# Table of mean nearest-neighbour distance and density for crystals that contain hafnium

We calculated the mean nearest-neighbour distance and density of 13 crystals that contain hafnium with SevenNet-l3i5+D3(BJ). The calculations were run in SevenNet 0.13.0, and the results are collected in the table below.

```json
[
  {"crystal": "SrHfO3 (I4/mcm)", "mean nearest-neighbour distance (Å)": 2.1833, "density (g/cm³)": 7.63},
  {"crystal": "ZrHf2Se6 (P-31m)", "mean nearest-neighbour distance (Å)": 2.6729, "density (g/cm³)": 6.92},
  {"crystal": "ZrHfSe4 (Pmmn)", "mean nearest-neighbour distance (Å)": 2.6864, "density (g/cm³)": 6.90},
  {"crystal": "Hf3Ti3N4O6 (Cm)", "mean nearest-neighbour distance (Å)": 1.9766, "density (g/cm³)": 6.79},
  {"crystal": "Hf3PtS8 (P2/m)", "mean nearest-neighbour distance (Å)": 2.4861, "density (g/cm³)": 6.60},
  {"crystal": "Sr2HfTiO6 (I4/m)", "mean nearest-neighbour distance (Å)": 2.1102, "density (g/cm³)": 6.44},
  {"crystal": "HfS2 (P6_3mc)", "mean nearest-neighbour distance (Å)": 2.5368, "density (g/cm³)": 6.13},
  {"crystal": "HfTiSi2O8 (I-4m2)", "mean nearest-neighbour distance (Å)": 1.7023, "density (g/cm³)": 5.50},
  {"crystal": "Li2HfF6 (P-31m)", "mean nearest-neighbour distance (Å)": 2.0167, "density (g/cm³)": 5.11},
  {"crystal": "ZrHfS4 (C2/m)", "mean nearest-neighbour distance (Å)": 2.5450, "density (g/cm³)": 5.04},
  {"crystal": "HfTiS4 (P-3m1)", "mean nearest-neighbour distance (Å)": 2.4779, "density (g/cm³)": 4.93},
  {"crystal": "Zr3HfS8 (P-42m)", "mean nearest-neighbour distance (Å)": 2.5593, "density (g/cm³)": 4.78},
  {"crystal": "HfTiO4 (Pmn2_1)", "mean nearest-neighbour distance (Å)": 1.8914, "density (g/cm³)": 4.28}
]
```

The mean nearest-neighbour distance does not follow the density in any clear way across the crystals listed. A similar density does not guarantee a similar mean nearest-neighbour distance. For Li2HfF6 and ZrHfS4 the density is 5.11 g/cm³ and 5.04 g/cm³, while the mean nearest-neighbour distance is 2.0167 Å and 2.5450 Å. Of the crystals listed, SrHfO3 has the highest density, at 7.63 g/cm³, and HfTiO4 has the lowest density, at 4.28 g/cm³.

Calculations of this kind do not show whether all of these crystals can be made. Some of them exist only on paper.